A table of change in volume per atom and maximum gap near the Fermi level for germanium-doped crystals

I calculated the change in volume per atom and maximum gap near the Fermi level of 16 germanium-doped crystals with PBE, using VASP 6.6.1, and the values are collected below.

| crystal | crystal structure | defect | change in volume (%) | max. gap near the Fermi level (eV) |
|---|---|---|---|---|
| AlInSbP | R3m | Ge-doped, cell of 28 atoms | 0.89 | 0.21 |
| Ga2AsP | R3m | Ge-doped, cell of 28 atoms | 1.30 | 0.54 |
| Al3Ga2InN6 | P3m1 | Ge-doped, cell of 36 atoms | 1.29 | 0.55 |
| Al4In3As2P5 | Cm | Ge-doped, cell of 28 atoms | 0.05 | 0.63 |
| ScInN2 | P-3m1 | Ge-doped, cell of 36 atoms | −1.37 | 0.69 |
| Al2AsP | R3m | Ge-doped, +1.2% biaxial strain in the (0001) plane, cell of 28 atoms | 0.78 | 1.16 |
| GaAlP2 | R3m | Ge-doped, cell of 28 atoms | 0.41 | 1.56 |
| Al2InN3 | Cmc2_1 | Ge-doped, cell of 36 atoms | −0.77 | 2.12 |
| ScAl2InN4 | I-4 | Ge-doped, cell of 32 atoms | −1.00 | 2.26 |
| AlTlF4 | I4/mcm | Ge-doped, cell of 24 atoms | 5.73 | 2.49 |
| ZnSiN2 | Pna2_1 | Ge-doped, cell of 32 atoms | 1.34 | 3.06 |
| AlBO3 | R-3c | Ge-doped, cell of 40 atoms | 3.59 | 3.26 |
| ZrHf3O8 | P-4m2 | Ge-doped, cell of 24 atoms | −2.89 | 3.64 |
| MgSiO3 | Imm2 | Ge-doped, cell of 30 atoms | 2.32 | 3.95 |
| HfSiO4 | F-43m | Ge-doped, cell of 24 atoms | 2.38 | 4.59 |
| SiO2 | I-4 | Ge-doped, cell of 36 atoms | 0.14 | 5.24 |

In this table I see no clear relation between the change in volume per atom and the maximum gap near the Fermi level. At the top of the range in maximum gap near the Fermi level is Ge-doped SiO2 with 5.24 eV, at the bottom Ge-doped AlInSbP with 0.21 eV. Averaged over the 5 crystals that contain oxygen, the maximum gap near the Fermi level is 4.14 eV, against 1.39 eV for the rest.